I calculated the shear modulus, elastic constant C44 and minimum optical phonon frequency for 15 crystals that contain scandium with MACE-MPA-0, using MACE 0.3.16, and list the results below.

```
crystal	shear modulus (GPa)	C44 (GPa)	min. optical phonon at Γ (cm⁻¹)
Sc4Sb2O (I4/mmm)	17	3.35	68.26
ScAlAsN (P3m1)	18	12.45	119.74
NaScPBr (R3m)	20	13.70	75.01
ScAuS2 (R-3m)	25	15.40	84.54
KScPBr (R3m)	18	15.83	73.14
Sc3GaCu4O8 (P-3m1)	45	22.31	30.14
NaScTa2O6 (Fm-3m)	61	25.80	-269.71
ScPdSn (half-Heusler)	28	33.17	136.56
LaSc3B (Pm-3m)	36	33.97	-64.12
Sc2AgAu (Heusler)	36	46.00	41.10
Sc2FeBiO6 (R3)	57	55.56	113.46
LaYSc2O6 (Fm-3m)	92	71.04	-309.31
MgSc2HfO6 (R3)	78	78.56	164.16
LuScAl2O6 (R3)	90	95.54	161.74
YSc2N3 (P-3m1)	146	145.41	151.19
```

Crystals with a higher shear modulus mostly have a higher elastic constant C44 as well. NaScTa2O6 and Sc2AgAu go against this: NaScTa2O6 has the higher shear modulus of the two (61 GPa against 36 GPa), yet its elastic constant C44 is lower (25.80 GPa against 46.00 GPa). YSc2N3 has the highest shear modulus in the table, at 146 GPa, and Sc4Sb2O the lowest, at 17 GPa. I report imaginary phonon frequencies with a minus sign in the table. A structure with such a mode is not stable in this form.